Here we collect calculated distance to the site's neighbours and substitution energy for 16 gallium-doped crystals. The calculations used PBEsol and were run in the unnamed code.

| crystal | crystal structure | defect | mean distance to neighbours (Å) | substitution energy (eV) |
|---|---|---|---|---|
| AgSn2 | fluorite | Ga-doped, cell of 24 atoms | 2.8121 | 0.2 |
| AuSn2 | Pbca | Ga-doped, cell of 24 atoms | 2.7019 | 0.2 |
| Co3PtSi4 | R3 | Ga-doped, cell of 32 atoms | 2.6425 | 3.3 |
| AlPd | P2_13 | Ga-doped, cell of 32 atoms | 2.6095 | 0.5 |
| InNi3Sn2 | P6/mmm | Ga-doped, cell of 36 atoms | 2.5357 | −0.1 |
| Cr3Si | Pm-3n | Ga-doped, cell of 32 atoms | 2.5253 | 1.3 |
| MnCo2Si | Heusler | Ga-doped, cell of 32 atoms | 2.4574 | 0.8 |
| CdCu2GeSe4 | I-42m | Ga-doped, cell of 32 atoms | 2.4177 | −0.7 |
| Co3NiSi8 | C2/m | Ga-doped, cell of 36 atoms | 2.3757 | 0.6 |
| SiSnSe2S2 | C2 | Ga-doped, +3% biaxial strain in the (001) plane, cell of 30 atoms | 2.3422 | 1.2 |
| Ru2B3 | P6_3/mmc | Ga-doped, cell of 40 atoms | 2.3249 | 2.2 |
| ZrO2 | P2_1/c | Ga-doped, cell of 24 atoms | 2.1417 | 7.7 |
| CoPtO2 | R-3m | Ga-doped, cell of 28 atoms | 2.0250 | −1.4 |
| MgZn3O4 | Cm | Ga-doped, −2.4% biaxial strain in the (11-20) plane, cell of 32 atoms | 1.8824 | −0.1 |
| SrTiGeO5 | P2_1/c | Ga-doped, cell of 32 atoms | 1.8426 | 1.8 |
| AlSi2O6 | C222 | Ga-doped, cell of 36 atoms | 1.8119 | 3.2 |

Sorting the table by distance to the site's neighbours does not bring the substitution energy into any recognizable order.